**The ionisation energy and band gap of single layers**

The calculations cover 8 single layers. They were run with r2SCAN+D4 in VASP 6.6.1. The table collects the resulting ionisation energy and band gap.

<table>
<tr><th>crystal</th><th>ionisation energy (eV)</th><th>band gap (eV)</th></tr>
<tr><td>InS</td><td>6.6</td><td>2.30</td></tr>
<tr><td>GaP</td><td>5.5</td><td>1.98</td></tr>
<tr><td>Tl2O</td><td>5.0</td><td>1.23</td></tr>
<tr><td>Sb2S3</td><td>6.0</td><td>0.93</td></tr>
<tr><td>Cs2O</td><td>1.7</td><td>0.91</td></tr>
<tr><td>Sb2AsPSe8</td><td>5.4</td><td>0.73</td></tr>
<tr><td>GaAs</td><td>5.4</td><td>0.71</td></tr>
<tr><td>Rb2O</td><td>1.4</td><td>0.47</td></tr>
</table>

A higher ionisation energy usually means a larger band gap in this table. The link is a tendency, not an exact one. Compare GaAs with Cs2O. The ionisation energy of GaAs is higher, 5.4 eV against 1.7 eV. But the band gap of GaAs is smaller, 0.71 eV against 0.91 eV.